### A table of lattice parameter a and Debye temperature for crystals of the Cu3Au type

We calculated the lattice parameter a and Debye temperature of 9 crystals of the Cu3Au type with CHGNet 0.3.0, using the chgnet package. The table shows the results.

| crystal | a (Å) | elastic Debye temperature (K) |
|---|---|---|
| NbCo3 | 3.652 | 376.7 |
| YIn3 | 4.651 | 97.8 |
| Cd3Pd | 4.256 | 136.9 |
| NbRu3 | 3.916 | 173.2 |
| MgPd3 | 3.974 | 217.6 |
| Au3Pt | 4.117 | 99.7 |
| NbIr3 | 3.935 | 207.8 |
| GaNi3 | 3.574 | 294.8 |
| Mg3Al | 4.369 | 274.6 |

Among these crystals, the lattice parameter a is largest for YIn3 (4.651 Å) and smallest for GaNi3 (3.574 Å). Crystals with a larger lattice parameter a mostly have a lower Debye temperature. An exception is Mg3Al, whose lattice parameter a of 4.369 Å is larger than that of NbRu3 (3.916 Å), while its Debye temperature, 274.6 K, is higher than that of NbRu3, 173.2 K. The 3 crystals that contain niobium have a mean lattice parameter a of 3.834 Å, while the others have one of 4.157 Å.